The following values of Young's modulus and Poisson's ratio were obtained from r2SCAN calculations in the unnamed code for 18 crystals that contain oxygen.

| crystal | structure | Young's modulus (GPa) | Poisson's ratio |
|---|---|---|---|
| CdSbO3 | R3 | 40 | 0.445 |
| CdO | wurtzite | 44 | 0.427 |
| ZnCd5O6 | P31m | 54 | 0.419 |
| In2Ag2S3O | Pm | 60 | 0.305 |
| ZnCdO2 | Cm | 75 | 0.402 |
| Zn2CdO3 | Cmc2_1 | 88 | 0.392 |
| InAgO2 | R-3m | 88 | 0.385 |
| CdBiO3 | R3 | 104 | 0.351 |
| LaWO4 | Cmmm | 141 | 0.365 |
| GdSiO | R-3m | 167 | 0.244 |
| Y2CuO4 | I4/mmm | 178 | 0.315 |
| SnO2 | fluorite | 186 | 0.364 |
| SrTiO3 | R3m | 194 | 0.289 |
| CeO2 | fluorite | 206 | 0.321 |
| ScWO4 | Cmmm | 246 | 0.314 |
| Ba2TiSnO6 | Fm-3m | 267 | 0.237 |
| BaGeO3 | cubic perovskite | 297 | 0.209 |
| SrGeO3 | cubic perovskite | 332 | 0.214 |

- In most cases, the crystals with a higher Poisson's ratio are those with a lower Young's modulus.
- The tendency does not hold for every pair. For LaWO4, the Poisson's ratio is higher than for In2Ag2S3O (0.365 and 0.305), but the Young's modulus is higher (141 GPa and 60 GPa).
- The tendency is also not followed by CeO2 relative to GdSiO. At 0.321, the Poisson's ratio of CeO2 is higher than that of GdSiO (0.244), whereas the Young's modulus of CeO2, at 206 GPa, is higher than that of GdSiO, at 167 GPa.
- Among the crystals listed, 6 contain cadmium. Their mean Poisson's ratio is 0.406, compared with 0.297 for the rest.
- The highest Poisson's ratio in the table belongs to CdSbO3, at 0.445, and the lowest to BaGeO3, at 0.209.